### Calculated distance to the site's neighbours, substitution energy and change in volume per atom of sulfur-doped crystals

The distance to the site's neighbours, substitution energy and change in volume per atom listed here for 10 sulfur-doped crystals are calculated values (PBE, the unnamed code).

```
crystal   crystal structure                                                            defect  mean distance to neighbours (Å)  substitution energy (eV)  change in volume (%)
BN                 wurtzite                                         S-doped, cell of 72 atoms                            1.796                     8.471                   2.2
AuBr                   Fddd  S-doped, +2% biaxial strain in the (110) plane, cell of 32 atoms                            2.240                     0.898                  -1.1
WMoN2              P6_3/mmc                                         S-doped, cell of 32 atoms                            2.326                     2.011                   2.8
Ta2NbN3                 P-6                                         S-doped, cell of 36 atoms                            2.342                     3.317                   2.8
ZrNbN2                P-6m2                                         S-doped, cell of 36 atoms                            2.410                     2.512                   2.7
SrCu4As2               R-3m                                         S-doped, cell of 28 atoms                            2.435                    -0.179                  -0.6
Zr8CN7                 C2/m                                         S-doped, cell of 32 atoms                            2.498                     1.897                   2.9
Ga2SbAs                 R3m                                         S-doped, cell of 28 atoms                            2.566                     0.196                   0.6
GeSb2Te4                R3m                                         S-doped, cell of 28 atoms                            2.700                     0.019                  -0.4
In4As2PN                 Cm                                         S-doped, cell of 32 atoms                            2.723                    -2.314                   3.5
```

The distance to the site's neighbours is largest for S-doped In4As2PN (2.723 Å) and smallest for S-doped BN (1.796 Å). In this table, a larger distance to the site's neighbours usually comes with a lower substitution energy. An exception: S-doped ZrNbN2 has a larger distance to the site's neighbours than S-doped AuBr (2.410 Å against 2.240 Å), yet its substitution energy is higher (2.512 eV against 0.898 eV). If the table is split, the 3 crystals that contain arsenic come to a mean distance to the site's neighbours of 2.575 Å, the rest to 2.330 Å. Defect energies are given for neutral defects, with atoms exchanged with the pure elements.